### Calculated maximum atomic spin moment and gap between filled and empty levels of point defects in crystals that contain oxygen

The maximum atomic spin moment and gap between filled and empty levels shown here for 7 point defects in crystals that contain oxygen were not measured but calculated, with TASK as implemented in GPAW 26.7.0. The atomic positions and cell shapes were taken from an earlier relaxation with PBEsol.

| crystal | crystal structure | defect | max. spin moment of an atom (μB) | gap between filled and empty levels (eV) |
|---|---|---|---|---|
| Al2O3 | C2/m | 16.7% N | 0.322 | 1.49 |
| SiGeSn2O8 | Cmmm | Sn vacancy, cell of 23 atoms | 0.560 | 0.00 |
| Li3CrO4 | Pmn2_1 | 6.25% F | 1.939 | 0.18 |
| ZrO2 | P4_2/nmc | 25% Nb, −0.5% biaxial strain in the (001) plane | 0.800 | 0.19 |
| ScAl2GaO6 | R3 | Sn-doped, cell of 40 atoms | 0.355 | 0.94 |
| SrTiO3 | I4/mcm | Re-doped, cell of 40 atoms | 2.784 | 0.00 |
| PbTiO3 | P4mm | 25% Bi | 0.180 | 0.51 |

In most cases, a larger gap between filled and empty levels was accompanied by a smaller maximum atomic spin moment. A comparison of Li3CrO4 with 6.25% F and the Sn vacancy in SiGeSn2O8 gave a contrary result: Li3CrO4 with 6.25% F had a larger gap between filled and empty levels (0.18 eV, against 0.00 eV for the Sn vacancy in SiGeSn2O8), but its maximum atomic spin moment was larger (1.939 μB, against 0.560 μB).